# Calculated density, volume per atom and density of states near the Fermi level for crystals that contain germanium

Recorded below are the density, volume per atom and density of states near the Fermi level of 11 crystals that contain germanium. Every value was calculated with HSE06 using the unnamed code.

```
crystal,structure,density (g/cm³),volume per atom (Å³),DOS within 0.2 eV of the Fermi level (states/eV per atom)
Ni2Pd2SiGe,P4mm,9.23,12.923,0.12
MnCoIrGe,F-43m,11.87,13.249,0.24
TiNb2GeC4,P3m1,5.58,13.189,0.24
LiCo2Ge,Heusler,7.82,10.478,0.26
VGe,P2_13,7.35,13.964,0.34
CoGe2,I4/mmm,8.25,13.694,0.39
Mo3Ge,P6_3/mmc,9.93,15.075,0.42
Cr3Ge,P6_3/mmc,7.91,12.001,0.46
Re2SiGe,P2_1,14.03,14.002,0.49
HfTi3Ge2,I4mm,7.66,16.896,0.72
ZrTi3Ge2,I4mm,6.17,17.055,0.75
```

The volume per atom and the density of states near the Fermi level broadly go together: crystals whose volume per atom is larger mostly have a higher density of states near the Fermi level. An exception is MnCoIrGe: its volume per atom is larger than that of Cr3Ge (13.249 Å³ against 12.001 Å³), yet its density of states near the Fermi level is lower (0.24 states/eV per atom against 0.46 states/eV per atom).